**Volume per atom, minimum optical phonon frequency and maximum zone-centre phonon frequency without LO shift of crystals of space group P3m1 from calculation**

The following table reports calculated volume per atom, minimum optical phonon frequency and maximum zone-centre phonon frequency without LO shift for 18 crystals of space group P3m1, obtained with PBE+D3 in CP2K 2026.2.

| crystal | volume per atom (Å³) | min. optical phonon at Γ (cm⁻¹) | max. phonon at Γ, no LO shift (cm⁻¹) |
|---|---|---|---|
| Hg3TeSeS | 30.17 | 11.9 | 236 |
| ZnSiN2 | 10.63 | 156.5 | 1002 |
| GaInSb2 | 32.85 | 60.3 | 219 |
| In3AsP2 | 27.12 | 40.2 | 319 |
| GaAlN2 | 11.09 | 199.3 | 701 |
| GeSeS | 21.64 | 145.8 | 349 |
| Cd3Te2Se | 33.11 | 21.8 | 183 |
| Cd2Hg2SeS3 | 26.63 | 19.9 | 281 |
| CaGaSnH | 20.30 | 123.3 | 1269 |
| AlIn2AsN2 | 17.46 | 34.0 | 740 |
| AlIn3As3P | 26.86 | 33.9 | 409 |
| Al3As2P | 22.27 | 68.1 | 428 |
| Al3AsP2 | 21.41 | 78.7 | 437 |
| Al2GaP3 | 20.57 | 97.7 | 446 |
| GaInP2 | 23.30 | 24.3 | 351 |
| BaGaGeH | 21.67 | 95.7 | 1104 |
| Al3SbAsP | 24.31 | 54.9 | 426 |
| AlIn3SbAs3 | 29.27 | 31.0 | 298 |

Values of the volume per atom span the interval between 10.63 Å³, found for ZnSiN2, and 33.11 Å³, found for Cd3Te2Se. For the majority of entries, a crystal whose volume per atom is larger than that of another has a lower maximum zone-centre phonon frequency without LO shift. For BaGaGeH and GaAlN2 the trend is reversed: BaGaGeH has the larger volume per atom of the two (21.67 Å³ against 11.09 Å³), while its maximum zone-centre phonon frequency without LO shift is higher (1104 cm⁻¹ against 701 cm⁻¹). Separating the 3 crystals that contain nitrogen from the rest gives mean values of the volume per atom of 13.06 Å³ and 25.43 Å³, respectively. The calculations leave open whether all of the crystals considered can be made, as some of them exist only on paper.